Table of maximum atomic spin moment and density of states near the Fermi level for crystals of four elements

For 9 crystals of four elements we computed the maximum atomic spin moment and density of states near the Fermi level with PBEsol in CP2K, and the results are collected in the table. We did not relax the structures with the same method. They had been relaxed with PBE+D3(BJ) before these calculations.

| crystal | structure | max. spin moment of an atom (μB) | DOS within 0.2 eV of the Fermi level (states/eV per atom) |
|---|---|---|---|
| VPtSe3S | P3m1 | 1.8 | 0.46 |
| VGaSe2S2 | P2/m | 0.6 | 0.52 |
| TaReSe3S | P3m1 | 0.1 | 0.74 |
| VSn2Se2S4 | P3m1 | 1.5 | 0.31 |
| VSbI4Cl4 | Pmmm | 1.3 | 0.41 |
| TaReSeS3 | P3m1 | 0.1 | 0.72 |
| VGaSe2S2 | Pm | 0.4 | 0.49 |
| ReMoSeS3 | P3m1 | 0.0 | 0.61 |
| VReSe2S2 | P3m1 | 0.0 | 0.90 |

Most crystals with a larger maximum atomic spin moment show a lower density of states near the Fermi level, but this holds as a tendency rather than a rule. An example that breaks the trend is TaReSe3S, which has a larger maximum atomic spin moment than ReMoSeS3 (0.1 μB and 0.0 μB) but a density of states near the Fermi level that is higher (0.74 states/eV per atom and 0.61 states/eV per atom). Averaged over the 4 crystals that contain rhenium, the maximum atomic spin moment is 0.1 μB. For the remaining crystals the average is 1.1 μB.